Values of Fermi velocity and density of states near the Fermi level across crystals of two elements

Calculations with r2SCAN in GPAW 26.7.0 give the Fermi velocity and density of states near the Fermi level of 8 crystals of two elements, collected in the table. All structures had been relaxed with PBE prior to these calculations.

| crystal | structure | mean Fermi velocity (×10⁵ m/s) | DOS within 0.2 eV of the Fermi level (states/eV per atom) |
|---|---|---|---|
| AlSn | R-3m | 14.6 | 0.465 |
| In2Pt | antifluorite | 11.6 | 0.376 |
| Zn2Pt | antifluorite | 11.0 | 0.276 |
| AlSn | C2/m | 9.9 | 0.506 |
| Mg3Sn | Cu3Au type | 9.8 | 0.372 |
| WMo | Cmmm | 8.0 | 0.483 |
| NbMo | Imma | 6.9 | 0.589 |
| TaMo | Cmmm | 6.5 | 0.717 |

With 0.717 states/eV per atom, TaMo shows the highest density of states near the Fermi level. Zn2Pt shows the lowest, with 0.276 states/eV per atom. Crystals with a higher Fermi velocity tend to have a lower density of states near the Fermi level. The trend does not hold for AlSn (R-3m) and Zn2Pt. Although the Fermi velocity of AlSn (R-3m) is higher (14.6 ×10⁵ m/s versus 11.0 ×10⁵ m/s), its density of states near the Fermi level, 0.465 states/eV per atom, is higher than that of Zn2Pt, 0.276 states/eV per atom.